### Band gap, ionisation energy and electron affinity for films that contain oxygen

This table holds calculated band gap, ionisation energy and electron affinity for 15 films that contain oxygen. The method was PBEsol+D3(BJ), and the program was GPAW. Before these calculations, the geometries were relaxed with PBEsol.

| crystal | crystal structure | film | band gap (eV) | ionisation energy (eV) | electron affinity (eV) |
|---|---|---|---|---|---|
| Sr2InPO6(110) | Fm-3m | 10.9 Å | 0.3 | 5.26 | 5.0 |
| Be3Te2O(110) | – | 12 Å, O at the surface | 0.7 | 4.22 | 3.5 |
| Bi2TeO2(101) | I4/mmm | 3.8 Å | 1.0 | 4.49 | 3.5 |
| GaInO3(10-10) | P6_3/mmc | 8.6 Å | 1.1 | 6.22 | 5.1 |
| In2O3(0001) | R-3c | 4.9 Å | 1.2 | 5.65 | 4.4 |
| Cd2As2SeO6(110) | – | 11 Å, Se at the surface | 1.6 | 6.22 | 4.6 |
| MgZn3O4(11-20) | P3m1 | 8.1 Å | 1.6 | 5.94 | 4.3 |
| Cd2As2O7(110) | – | 11 Å, O at the surface | 1.9 | 7.15 | 5.3 |
| SnSiO4(100) | P-42_1m | 8.9 Å | 2.0 | 7.43 | 5.5 |
| AlGaO3(11-20) | R3c | 7.3 Å | 2.3 | 7.09 | 4.8 |
| GeTe2O6(010) | P2_1/c | 13.7 Å | 2.4 | 6.54 | 4.2 |
| LiGaO2(001) | P4_12_12 | 9.6 Å | 2.7 | 6.39 | 3.7 |
| GeO2(100) | P4_12_12 | 5.0 Å | 3.6 | 8.42 | 4.8 |
| LiAlO2(001) | P4_12_12 | 9.4 Å | 3.8 | 6.33 | 2.5 |
| SiO2(0001) | P3_221 | 9.1 Å | 3.9 | 8.14 | 4.3 |

A higher ionisation energy usually goes with a larger band gap in this table. The trend fails for SnSiO4(100) against LiAlO2(001). Ionisation energy: 7.43 eV and 6.33 eV. Band gap: 2.0 eV and 3.8 eV. The band gap of SnSiO4(100) is smaller despite the higher ionisation energy. Among the 3 crystals that contain indium, the mean band gap is 0.9 eV. Among the others it is 2.3 eV.